### Calculated band gap, density and maximum zone-centre phonon frequency without LO shift of crystals of space group R3

Below are the band gap, density and maximum zone-centre phonon frequency without LO shift of 9 crystals of space group R3. All values come from calculations with PBEsol in VASP.

```
crystal     band gap (eV)  density (g/cm³)  max. phonon at Γ, no LO shift (cm⁻¹)
LiNb2HO6             2.98             5.01                                1231.2
B6PN5                3.44             3.38                                1087.7
Li2NbAsO6            2.93             4.48                                 739.7
Al2Ga3InN6           1.98             5.49                                 719.7
AlGa5N6              2.26             5.67                                 686.4
LaSc2BiO6            2.97             6.63                                 664.1
Co3IrSi4             0.00             8.83                                 436.2
Co3NiSi3Ge           0.00             7.39                                 420.8
Co3PtSi4             0.00             8.76                                 406.4
```

There is a general trend in the table. When the density is higher, the maximum zone-centre phonon frequency without LO shift is in most cases lower. Not every pair follows the tendency. LiNb2HO6 has the higher density (5.01 g/cm³, compared with 3.38 g/cm³ for B6PN5), yet its maximum zone-centre phonon frequency without LO shift is higher (1231.2 cm⁻¹, compared with 1087.7 cm⁻¹). Averaged over the 3 crystals that contain silicon, the density comes to 8.33 g/cm³, compared with 5.11 g/cm³ for the rest. Whether every crystal here can be made is not something these calculations answer, and some exist only on paper.